**Computed work function, maximum atomic spin moment and density of states near the Fermi level for films with (11-20) faces**

Calculations with PBEsol in VASP gave the work function, maximum atomic spin moment and density of states near the Fermi level of 14 films with (11-20) faces, which are listed in the table.

| crystal | crystal structure | film | work function (eV) | max. spin moment of an atom (μB) | DOS within 0.2 eV of the Fermi level (states/eV per atom) |
|---|---|---|---|---|---|
| MnPdTe2(11-20) | P-3m1 | 4.1 Å | 4.6 | 3.4 | 0.65 |
| FePt(11-20) | R-3m | 4.0 Å | 4.9 | 3.0 | 1.25 |
| FeCo2Ni4(11-20) | R-3m | 4.9 Å | 4.5 | 2.9 | 1.31 |
| CaMn2P2(11-20) | P-3m1 | 7.5 Å | 3.7 | 2.6 | 0.60 |
| Mn2ZnO6(11-20) | P-31m | 9.6 Å | 6.5 | 2.4 | 0.37 |
| CoNiPt(11-20) | P3m1 | 6.5 Å | 4.8 | 2.0 | 1.22 |
| Co3Ag2Pd(11-20) | – | 8 Å, Pd at the surface | 4.6 | 1.9 | 1.12 |
| CoNi(11-20) | WC type | 7.4 Å | 4.5 | 1.9 | 1.39 |
| CoAg(11-20) | R-3m | 9.3 Å | 4.3 | 1.8 | 1.14 |
| Ti2Al3Co3(11-20) | R3m | 5.5 Å | 4.0 | 1.8 | 0.98 |
| CoRu(11-20) | R-3m | 6.5 Å | 4.6 | 1.5 | 1.44 |
| NiPd(11-20) | WC type | 6.6 Å | 4.7 | 0.8 | 1.62 |
| Co3Si2(11-20) | P-6m2 | 5.6 Å | 5.1 | 0.8 | 1.06 |
| HfTiN2(11-20) | P-6m2 | 7.4 Å | 4.0 | 0.3 | 0.48 |

MnPdTe2(11-20) had the largest maximum atomic spin moment, at 3.4 μB, and HfTiN2(11-20) the smallest, at 0.3 μB. Across the entries, the density of states near the Fermi level and the maximum atomic spin moment varied without a clear pattern between them. The 3 crystals that contain manganese had a mean maximum atomic spin moment of 2.8 μB. The others had a mean of 1.7 μB.